Calculated elastic constant C44 and formation energy of crystals that contain manganese

The table below gives the elastic constant C44 and formation energy of 10 crystals that contain manganese, all calculated with PET-OMat-S in UPET.

```
crystal     structure  C44 (GPa)  formation energy (eV/atom)
Mn2Al          I4/mmm        174                       -0.30
NbMnAs2         P-3m1        133                       -0.40
Mn3FeNi4       P4/mmm        101                       -0.03
Mn2PdRh        P4/mmm         85                       -0.21
MnGaCuPt        F-43m         74                       -0.31
Li2MnSn       Heusler         54                       -0.08
MnCoAgGe        F-43m         26                        0.19
Mn2NiAuPb2        R3m         22                        0.16
MnHgTe2         P-4m2         17                       -0.14
CaMnSb2        I4/mmm         14                       -0.38
```

MnCoAgGe has the highest formation energy in the table, at 0.19 eV/atom, and NbMnAs2 the lowest, at -0.40 eV/atom. Comparing formation energy with elastic constant C44 across these crystals, I find no recognisable pattern.